Calculated Debye temperatures of crystals of space group Pm

11 crystals of space group Pm listed. Their Debye temperatures were calculated with SevenNet-l3i5, run in SevenNet. Mean atomic mass is not a calculated result. It follows from the formula.

```
crystal        mean atomic mass (u)  elastic Debye temperature (K)
NiPt4W2Si5                    112.3                          249.3
HfVNiPt5Si8                    93.0                          264.5
NiPt3Si2Ge2                   105.7                          221.1
Ta2W2Si7Ge                     83.2                          424.4
Cu2AgGe                        76.9                          197.7
V2W3C2N3                       71.9                          556.3
Ga4In2Sb3As2P                  87.9                          224.1
Pd4Si3Ge                       72.8                          275.3
FeCoNi2B4                      34.4                          576.1
Fe2TeS3                        55.9                          397.6
Pd3PtGe4                      100.6                          203.8
```

Largest value of Debye temperature is for FeCoNi2B4 (576.1 K). Smallest is for Cu2AgGe (197.7 K). Debye temperature and mean atomic mass tend to move in opposite directions here. There are exceptions.

NiPt4W2Si5 is an exception with respect to Cu2AgGe. Its Debye temperature is higher (249.3 K against 197.7 K), but its mean atomic mass is higher (112.3 u against 76.9 u). Ta2W2Si7Ge also goes against the trend when compared with Pd4Si3Ge. Its Debye temperature is higher (424.4 K vs. 275.3 K). Yet its mean atomic mass is higher (83.2 u vs. 72.8 u).